For 8 crystals that contain lithium, we calculated the densities of states near the Fermi level. The calculations used PBE and were carried out in ABINIT. The crystal structures were relaxed beforehand with PBEsol. No calculation was needed for the mean atomic mass. The chemical formula fixes it.

| crystal | DOS within 0.2 eV of the Fermi level (states/eV per atom) | mean atomic mass (u) |
|---|---|---|
| Li2NF (P-6m2) | 0.108 | 11.72 |
| Li6SeC (P-6m2) | 0.103 | 16.58 |
| Li2NbAgO4 (P-6m2) | 0.189 | 34.83 |
| Li2TaAgO4 (P-6m2) | 0.189 | 45.84 |
| LiScTaS4 (P2/m) | 0.278 | 51.58 |
| LiAlAg2 (Heusler) | 0.268 | 62.42 |
| Li2CdPb (Heusler) | 0.324 | 83.37 |
| LiInAg2 (Heusler) | 0.270 | 84.38 |

Li2CdPb has the highest density of states near the Fermi level in the table. The lowest belongs to Li6SeC. In most cases, the crystals with the higher mean atomic mass also show the higher density of states near the Fermi level. Compare Li6SeC with Li2NF. The mean atomic mass is 16.58 u for Li6SeC and 11.72 u for Li2NF. The density of states near the Fermi level is 0.103 states/eV per atom for Li6SeC and 0.108 states/eV per atom for Li2NF. So Li6SeC has the higher mean atomic mass but the lower density of states near the Fermi level.